### Computed density and volume per atom across crystals that contain nitrogen

The following values of density and volume per atom were calculated for 12 crystals that contain nitrogen with PBEsol, using the unnamed plane-wave code. The mean atomic mass is derived from the formula of each crystal and is not a calculated quantity.

| crystal | structure | density (g/cm³) | volume per atom (Å³) | mean atomic mass (u) |
|---|---|---|---|---|
| Zr3N | P6_322 | 6.72 | 17.76 | 71.92 |
| Ta3N | P-3m1 | 15.92 | 14.52 | 139.21 |
| Mg2NCl | P-3m1 | 2.81 | 14.47 | 24.52 |
| LuN | rock salt | 12.08 | 12.99 | 94.49 |
| LaWN3 | R-3c | 9.71 | 12.47 | 72.95 |
| Hf3N4 | R-3m | 11.91 | 11.78 | 84.50 |
| Mo2N | I4_1/amd | 9.70 | 11.75 | 68.64 |
| Mn3SnN | Pm-3m | 8.89 | 11.12 | 59.51 |
| YN2 | P6/mmm | 5.91 | 10.95 | 38.97 |
| AlN | zinc blende | 3.25 | 10.49 | 20.49 |
| C3N4 | R3m | 2.29 | 9.52 | 13.15 |
| AlN | R-3m | 4.12 | 8.27 | 20.49 |

Of the crystals listed, Zr3N has the largest volume per atom (17.76 Å³) and AlN (R-3m) the smallest volume per atom (8.27 Å³). The volume per atom and the mean atomic mass generally rise together across the table. The tendency does not hold for Zr3N and LuN. Although Zr3N has the larger volume per atom, 17.76 Å³ compared with 12.99 Å³, its mean atomic mass of 71.92 u is lower than the 94.49 u of LuN. The tendency also fails for Mg2NCl relative to Hf3N4. With a larger volume per atom of 14.47 Å³ compared with 11.78 Å³, Mg2NCl nevertheless shows a lower mean atomic mass, 24.52 u against 84.50 u.